For 17 films with (0001) faces we calculated the minimum direct gap, surface energy and ionisation energy with PBE in Quantum ESPRESSO. The values are set out in the following table.

```
crystal       crystal structure    film  minimum direct gap (eV)  surface energy (J/m²)  ionisation energy (eV)
Rh2O3(0001)                R-3c   9.4 Å                     0.45                  1.192                     5.0
Na3Sb(0001)            P6_3/mmc  19.1 Å                     0.49                  0.257                     2.8
Li3Bi(0001)            P6_3/mmc  12.8 Å                     0.88                  0.325                     3.0
Li3Sb(0001)            P6_3/mmc  16.7 Å                     1.55                  0.355                     3.1
In2O3(0001)                R-3c   7.4 Å                     1.55                  0.980                     6.6
SnO2(0001)               P3_221  10.6 Å                     1.73                  0.474                     7.5
GeO2(0001)               P3_221   5.8 Å                     2.07                  1.530                     8.2
Ga2O3(0001)                R-3c   4.5 Å                     2.31                  0.972                     6.2
Y2O3(0001)                 R-3c   5.1 Å                     2.37                  1.264                     3.4
MgSnO3(0001)                R-3   9.5 Å                     3.02                  0.840                     6.1
AlN(0001)              P6_3/mmc  18.8 Å                     3.13                  0.761                     5.1
TiZnO3(0001)                R-3  18.8 Å                     3.19                  0.484                     6.4
SiO2(0001)               P3_221   9.2 Å                     3.63                  2.230                     8.4
LaCl3(0001)              P6_3/m   4.4 Å                     4.54                  0.074                     8.3
LiTaO3(0001)                R-3  19.3 Å                     4.55                  0.208                     6.7
Sc2O3(0001)                R-3c   7.2 Å                     4.93                  1.137                     8.3
LuF3(0001)                P-3c1   3.4 Å                     6.03                  0.430                     8.5
```

The surface energy shows no clear dependence on the ionisation energy in these results. SiO2(0001) and Sc2O3(0001) are almost level on ionisation energy, at 8.4 eV and 8.3 eV, yet the surface energy is 2.230 J/m² for the one and 1.137 J/m² for the other. The surface energy ranges from 0.074 J/m² for LaCl3(0001) to 2.230 J/m² for SiO2(0001).